We report here the minimum direct gap, mean nearest-neighbour distance and density of 9 crystals of four elements, as calculated at the PBEsol level in VASP.

```
crystal     structure  minimum direct gap (eV)  mean nearest-neighbour distance (Å)  density (g/cm³)
RbNaH2O2           Pm                    2.570                                1.484              2.5
Mg3Be2Se4S      I-4m2                    2.621                                2.381              3.4
Al2GaSbP2       I-4m2                    0.992                                2.433              3.7
Sc2CuAgS4         I-4                    1.586                                2.354              3.7
BaNa3LuSe4      P-43m                    2.448                                2.815              3.9
MgCd2C3N6        C2/m                    2.566                                1.502              4.1
Al2In2Sb3P       Pmm2                    0.348                                2.578              4.8
MgZn4Cd3O8       P3m1                    0.320                                2.003              5.8
Ge2SnTe2Se       P3m1                    0.335                                2.851              6.3
```

Mg3Be2Se4S shows the largest minimum direct gap (2.621 eV) and MgZn4Cd3O8 the smallest (0.320 eV). A larger minimum direct gap is, on the whole, accompanied by a lower density. This tendency is not without exceptions. MgCd2C3N6 has a larger minimum direct gap than Al2GaSbP2 (2.566 eV against 0.992 eV), yet its density is higher (4.1 g/cm³ against 3.7 g/cm³). Calculations of this kind do not show whether all of these crystals can be made, and some of them exist only on paper.